### The change in volume per atom, distance to the site's neighbours and substitution energy of tantalum-doped crystals

Calculations with MACE-MPA-0 in MACE 0.3.16 gave the change in volume per atom, distance to the site's neighbours and substitution energy of 10 tantalum-doped crystals. The table below shows the results.

```
crystal     crystal structure                      defect  change in volume (%)  mean distance to neighbours (Å)  substitution energy (eV)
Zr2Ni                  I4/mcm  Ta-doped, cell of 24 atoms                  -1.3                           3.1315                     0.417
Pa                        fcc  Ta-doped, cell of 27 atoms                  -1.1                           3.2354                     0.712
HfAl3                  I4/mmm  Ta-doped, cell of 40 atoms                  -0.9                           2.8485                     0.624
ZnS               zinc blende  Ta-doped, cell of 54 atoms                   0.1                           2.3295                     2.105
Ti                        fcc  Ta-doped, cell of 27 atoms                   0.1                           2.9126                     0.214
Ru7Mo                    Cmm2  Ta-doped, cell of 32 atoms                   0.4                           2.7440                    -0.456
TiIr3              Cu3Au type  Ta-doped, cell of 32 atoms                   0.5                           2.7591                     0.131
VPt3               Cu3Au type  Ta-doped, cell of 32 atoms                   0.8                           2.7882                    -0.713
TiAl4Ag2Mo             P4/mmm  Ta-doped, cell of 32 atoms                   1.0                           2.7770                     0.496
TiSiO4                   Cmmm  Ta-doped, cell of 24 atoms                   1.2                           1.9774                     0.307
```

The smallest change in volume per atom is found for Ta-doped Zr2Ni, with -1.3 %. The largest is found for Ta-doped TiSiO4, with 1.2 %. The distance to the site's neighbours and the change in volume per atom tend to move in opposite directions. A larger distance to the site's neighbours usually goes with a smaller change in volume per atom. Compare Ta-doped VPt3 and Ta-doped ZnS. The distance to the site's neighbours is 2.7882 Å for Ta-doped VPt3 and 2.3295 Å for Ta-doped ZnS. The change in volume per atom is 0.8 % for Ta-doped VPt3 and 0.1 % for Ta-doped ZnS. So Ta-doped VPt3 has the larger distance to the site's neighbours but the larger change in volume per atom. Ta-doped TiAl4Ag2Mo is another exception. Its distance to the site's neighbours of 2.7770 Å is larger than that of Ta-doped Ru7Mo (2.7440 Å), yet its change in volume per atom of 1.0 % is larger than the 0.4 % of Ta-doped Ru7Mo. Averaged over the 4 crystals that contain titanium, the change in volume per atom is 0.7 %. Averaged over the others, it is -0.3 %. Each defect is neutral. Its energy is given for atoms exchanged with the pure elements.